The 8 films with (11-20) faces in the table below were treated with MS2 in VASP, and their calculated minimum direct gap and ionisation energy are listed. The geometries were taken from earlier relaxations performed with PBE.

\begin{tabular}{lrrrr}
\hline
crystal & crystal structure & film & minimum direct gap (eV) & ionisation energy (eV) \\
\hline
CaCd2As2(11-20) & P-3m1 & 6.7 Å & 0.36 & 4.49 \\
GeSnTeSe(11-20) & R3m & 6.3 Å & 0.91 & 4.80 \\
GeTe(11-20) & R3m & 8.5 Å & 0.82 & 4.87 \\
NaAuTe(11-20) & P6\_3/mmc & 7.1 Å & 1.69 & 5.25 \\
GaInP2(11-20) & R3m & 8.1 Å & 1.86 & 5.51 \\
Cd2TeSe(11-20) & P3m1 & 9.1 Å & 1.72 & 5.75 \\
Cd5Se2S3(11-20) & R3m & 8.5 Å & 1.81 & 6.07 \\
Na2BrCl(11-20) & R-3m & 10.4 Å & 4.41 & 6.26 \\
\hline
\end{tabular}

Values of the minimum direct gap range from 0.36 eV for CaCd2As2(11-20) to 4.41 eV for Na2BrCl(11-20). In general, the ionisation energy tends to be higher where the minimum direct gap is larger. The comparison of GeSnTeSe(11-20) with GeTe(11-20) runs counter to this trend. Although GeSnTeSe(11-20) has the larger minimum direct gap of the two (0.91 eV against 0.82 eV), its ionisation energy is lower (4.80 eV against 4.87 eV).